This table gives calculated values of the maximum atomic spin moment and maximum gap near the Fermi level for 10 point defects in crystals that contain nitrogen. All values come from PBE+D3(BJ) calculations run in GPAW. The crystal structures were relaxed beforehand with PBE, a different method from the one used for these calculations.

```
crystal    crystal structure                                     defect  max. spin moment of an atom (μB)  max. gap near the Fermi level (eV)
Si5GeN8                  I-4                  B-doped, cell of 28 atoms                               0.0                                3.49
MgSiN2                Pna2_1               Mg vacancy, cell of 31 atoms                               0.2                                3.46
Si3N4                   P31c                 Se-doped, cell of 28 atoms                               0.2                                2.64
ZnAl6SnN8                 Pm  N vacancy (site 4 of 6), cell of 31 atoms                               0.1                                2.00
GaAlN2                  P3m1               Ga vacancy, cell of 35 atoms                               0.2                                1.99
Si2GeN4                I-42d                  C-doped, cell of 28 atoms                               0.2                                1.54
GaN              zinc blende               Ga vacancy, cell of 31 atoms                               0.2                                1.12
AlGa5N6                 P31m          Al interstitial, cell of 37 atoms                               0.1                                1.06
NaAgN2O4                  Cm                                      25% C                               0.2                                0.84
Si3Ge3N8                  C2  N vacancy (site 4 of 4), cell of 27 atoms                               0.1                                0.83
```

The maximum gap near the Fermi level does not follow the maximum atomic spin moment in any clear way here. The 5 crystals that contain silicon have a mean maximum gap near the Fermi level of 2.39 eV, the others one of 1.40 eV.